## Net spin moment per atom, basal-plane Drude plasma energy and formation energy in crystals that contain palladium

Below are net spin moment per atom, basal-plane Drude plasma energy and formation energy for 11 crystals that contain palladium. The values come from PBEsol calculations run in VASP 6.6.1.

```
crystal  structure  net moment per atom (μB)  basal-plane Drude plasma energy (eV)  formation energy (eV/atom)
Fe2PdPt     I4/mmm                      1.62                                   6.3                       -0.13
Mn2NiPd     I4/mmm                      2.18                                   5.2                        0.03
FeCo2Pd     P4/mmm                      1.61                                   6.2                        0.04
VNiPd       P4/nmm                      0.29                                   3.3                        0.04
CoNi2Pd      I-4m2                      0.84                                   6.3                        0.05
FePd       WC type                      1.56                                   6.5                        0.05
CoPd         P-3m1                      1.05                                   6.6                        0.05
Co4Pd       I4/mmm                      1.38                                   6.8                        0.06
Ni2AuPd      I-4m2                      0.35                                   5.5                        0.06
FeCo2Pd      P-6m2                      1.54                                   5.5                        0.12
Fe2CoPd       P3m1                      1.82                                   5.6                        0.14
```

The basal-plane Drude plasma energy ranges from 3.3 eV for VNiPd to 6.8 eV for Co4Pd. Here the formation energy varies without a clear connection to the basal-plane Drude plasma energy.